## Calculated lattice parameter c, mean nearest-neighbour distance and band gap for crystals of space group R-3 that contain oxygen

For 7 crystals of space group R-3 that contain oxygen we calculated the lattice parameter c, mean nearest-neighbour distance and band gap with r2SCAN+D4 in the unnamed code, and the table collects those values. Unlike the other values, the mean atomic mass doesn't come from a calculation. The formula fixes it.

| crystal | c (Å) | mean nearest-neighbour distance (Å) | mean atomic mass (u) | band gap (eV) |
|---|---|---|---|---|
| AlBiO3 | 19.9077 | 1.9303 | 56.8 | 3.429 |
| AgBiO3 | 15.5980 | 2.1569 | 73.0 | 0.000 |
| LiBiO3 | 14.3394 | 2.0830 | 52.8 | 1.753 |
| LuGaO3 | 14.2159 | 1.9943 | 58.5 | 4.537 |
| Ga2O3 | 13.7809 | 1.9034 | 37.5 | 3.615 |
| La2AlInO6 | 13.4832 | 2.0299 | 51.6 | 4.975 |
| AlGaO3 | 13.2031 | 1.8725 | 28.9 | 5.068 |

Among these crystals, AlBiO3 has the largest lattice parameter c, 19.9077 Å, while AlGaO3 has the smallest, 13.2031 Å. Now compare lattice parameter c with band gap: crystals with a larger lattice parameter c mostly have a smaller band gap.

If you compare AlBiO3 with AgBiO3, it goes against the trend. AlBiO3 has the larger lattice parameter c (19.9077 Å against 15.5980 Å), and still its band gap (3.429 eV) is larger than that of AgBiO3 (0.000 eV). If you look at LiBiO3 and LuGaO3, the lattice parameter c is close, 14.3394 Å versus 14.2159 Å, but the band gap is 1.753 eV versus 4.537 eV, which is a clear difference.